## Point defects in crystals that contain oxygen, calculated defect formation energy, outward shift of the neighbours and maximum shift of a host atom

For 8 point defects in crystals that contain oxygen we calculated the defect formation energy, outward shift of the neighbours and maximum shift of a host atom with PET-OMat-S+D3(BJ) in UPET 0.3.1. The values are set out in the following table.

| crystal | crystal structure | defect | defect formation energy (eV) | mean outward shift of neighbours (Å) | max. shift of a host atom (Å) |
|---|---|---|---|---|---|
| ZrO2 | P4_2/nmc | O vacancy, cell of 23 atoms | 0.79 | -0.06 | 0.098 |
| LiAlO2 | P4_12_12 | Li-on-Al antisite, cell of 32 atoms | 7.80 | 0.12 | 0.194 |
| LaYAl2O6 | R32 | Y-on-Al antisite, cell of 40 atoms | 1.39 | 0.20 | 0.325 |
| YScO3 | P2_1/m | Y-on-Sc antisite, cell of 30 atoms | -0.17 | 0.08 | 0.209 |
| BaTiO3 | R3m | Ti vacancy, −1.6% biaxial strain in the (0001) plane, cell of 34 atoms | 14.00 | 0.25 | 0.272 |
| Li2TaNbO6 | R3 | Nb-on-Ta antisite, cell of 40 atoms | 1.10 | 0.01 | 0.029 |
| ScAlCu2O4 | P2/m | Sc vacancy, cell of 31 atoms | 9.88 | 0.13 | 0.225 |
| TiO2 | Pbcn | Ti vacancy, cell of 23 atoms | 15.07 | 0.14 | 0.281 |

Of the crystals listed, the Ti vacancy in TiO2 has the highest defect formation energy (15.07 eV) and the Y-on-Sc antisite in YScO3 the lowest (-0.17 eV). On the whole, crystals with a larger outward shift of the neighbours also have a higher defect formation energy. This does not hold for every pair. The Y-on-Al antisite in LaYAl2O6 has the larger outward shift of the neighbours (0.20 Å against 0.13 Å for the Sc vacancy in ScAlCu2O4), yet its defect formation energy is lower: 1.39 eV against 9.88 eV. The defects carry no charge, and the energies quoted assume atoms are exchanged with the pure elements.